The following table reports calculated electron affinity, ionisation energy and minimum direct gap for 6 films that contain oxygen, obtained with HISS in the unnamed plane-wave code. The structures entering the calculations were taken from an earlier relaxation with r2SCAN.

\begin{tabular}{lrrrrr}
\hline
crystal & crystal structure & film & electron affinity (eV) & ionisation energy (eV) & minimum direct gap (eV) \\
\hline
BaSrCa2Sb2O(100) & I4mm & 4.8 Å & 1.492 & 2.678 & 1.185 \\
SiO2(101) & P4\_12\_12 & 12.3 Å & 1.827 & 10.345 & 8.642 \\
BiVO4(101) & I4\_1/a & 14.0 Å & 3.128 & 7.253 & 4.137 \\
Cu2O(311) & Pn-3m & 3.8 Å & 3.920 & 5.823 & 1.903 \\
V2O5(100) & Pmmn & 3.5 Å & 4.738 & 9.539 & 4.910 \\
AuO(110) & P2\_1/c & 7.8 Å & 6.453 & 7.436 & 1.169 \\
\hline
\end{tabular}

For the majority of entries, a crystal whose minimum direct gap is larger than that of another also has a higher ionisation energy. This trend is not without exceptions. Cu2O(311) has a larger minimum direct gap than AuO(110) (1.903 eV against 1.169 eV), yet its ionisation energy is lower (5.823 eV against 7.436 eV). The ionisation energy ranges from 2.678 eV for BaSrCa2Sb2O(100) to 10.345 eV for SiO2(101).